The table below lists the maximum gap near the Fermi level, change in volume per atom and distance to the site's neighbours of 9 point defects in crystals that contain copper, calculated with LDA in CP2K.

| crystal | crystal structure | defect | max. gap near the Fermi level (eV) | change in volume (%) | mean distance to neighbours (Å) |
|---|---|---|---|---|---|
| Cu2HgSiSe4 | I-4 | B-doped, cell of 32 atoms | 0.2 | -2.48 | 2.09 |
| Cu2HgGeS4 | Pmn2_1 | Si-doped, cell of 32 atoms | 0.2 | -0.85 | 2.14 |
| ZnCu2GeS4 | Pmn2_1 | Ga-doped, cell of 32 atoms | 0.7 | 0.13 | 2.26 |
| CuInS2 | P-4m2 | 25% Zn | 0.3 | -3.51 | 2.32 |
| AlCuSe2 | I-42d | Si-doped, cell of 32 atoms | 0.6 | 0.55 | 2.44 |
| Mg2InCuS4 | I-42m | Cd-doped, cell of 32 atoms | 0.8 | 3.34 | 2.51 |
| Cu3TeS3Cl | R3m | Br-doped, cell of 32 atoms | 0.6 | 0.72 | 2.54 |
| Zn2GaCuS4 | I-42m | 6.25% Br | 1.0 | 2.60 | 2.57 |
| YCuSO | Pmm2 | F-doped, +1.6% biaxial strain in the (001) plane, cell of 32 atoms | 0.3 | -0.80 | 2.60 |

In this set, a larger change in volume per atom generally comes with a larger maximum gap near the Fermi level, although the relation is not strict. Si-doped Cu2HgGeS4 goes against the trend when set beside CuInS2 with 25% Zn. Its change in volume per atom is larger, -0.85 % against -3.51 %, while its maximum gap near the Fermi level is smaller, 0.2 eV against 0.3 eV.